### Gallium vacancies: defect formation energy, maximum shift of a host atom and outward shift of the neighbours

We calculated defect formation energy, maximum shift of a host atom and outward shift of the neighbours for 17 gallium vacancies with SevenNet-l3i5. SevenNet was used for all runs. The results are listed below.

| crystal | crystal structure | defect | defect formation energy (eV) | max. shift of a host atom (Å) | mean outward shift of neighbours (Å) |
|---|---|---|---|---|---|
| AlGa3O6 | Cm | Ga vacancy (site 2 of 3), cell of 39 atoms | 8.961 | 0.180 | 0.06 |
| AlGa6SbAs6 | Cm | Ga vacancy (site 2 of 6), cell of 27 atoms | 2.070 | 0.249 | -0.23 |
| Al2Ga5Sb7 | Imm2 | Ga vacancy (site 2 of 3), cell of 27 atoms | 1.248 | 0.292 | -0.26 |
| AlGaBAs3 | P3m1 | Ga vacancy, cell of 23 atoms | 1.705 | 0.327 | -0.26 |
| Ga3PO7 | R3m | Ga vacancy, cell of 32 atoms | 9.517 | 0.281 | 0.11 |
| Al3GaO6 | R3 | Ga vacancy, cell of 39 atoms | 8.333 | 0.194 | 0.12 |
| AlGa5Se3S3 | – | Ga vacancy (next to 1 Al, 2 S and 1 Se), sheet, cell of 35 atoms | 1.828 | 1.039 | -0.41 |
| GaInO3 | P6_3/mmc | Ga vacancy, cell of 29 atoms | 8.877 | 0.170 | 0.16 |
| GaP | zinc blende | Ga vacancy, cell of 31 atoms | 3.023 | 0.153 | -0.15 |
| Ga2SiO5 | Pnma | Ga vacancy (6-fold site), cell of 31 atoms | 9.781 | 0.326 | 0.16 |
| Ga3AlAs4 | Cm | Ga vacancy (site 1 of 3), cell of 31 atoms | 2.200 | 0.290 | -0.27 |
| AlGa2Sb2As | Cm | Ga vacancy (site 3 of 4), cell of 35 atoms | 1.398 | 0.338 | -0.27 |
| Al3Ga2InN6 | P3m1 | Ga vacancy (site 2 of 2), cell of 35 atoms | 6.912 | 0.283 | 0.26 |
| Al2GaSb3 | P3m1 | Ga vacancy, cell of 23 atoms | 1.142 | 0.228 | -0.22 |
| Ga3B4As7 | R3m | Ga vacancy (site 1 of 3), cell of 41 atoms | 0.650 | 0.321 | -0.23 |
| AlGaO3 | Cm | Ga vacancy (6-fold site), cell of 29 atoms | 8.945 | 0.464 | 0.22 |
| Al3Ga4As7 | R3m | Ga vacancy (site 3 of 4), cell of 55 atoms | 2.064 | 0.303 | -0.27 |

Crystals with a higher defect formation energy mostly have a larger outward shift of the neighbours as well. The tendency does not hold for the Ga vacancy in Ga3AlAs4 and the Ga vacancy in Al2GaSb3. Here the Ga vacancy in Ga3AlAs4 has the higher defect formation energy, 2.200 eV against 1.142 eV, but a smaller outward shift of the neighbours, -0.27 Å against -0.22 Å. The Ga vacancy in Ga3PO7 and the Ga vacancy in Al3Ga2InN6 also break the trend. The defect formation energy is higher for the Ga vacancy in Ga3PO7: 9.517 eV against 6.912 eV. The outward shift of the neighbours of the Ga vacancy in Ga3PO7 is nevertheless smaller than that of the Ga vacancy in Al3Ga2InN6, at 0.11 Å against 0.26 Å. The defects are neutral. Their energies are for atoms exchanged with the pure elements.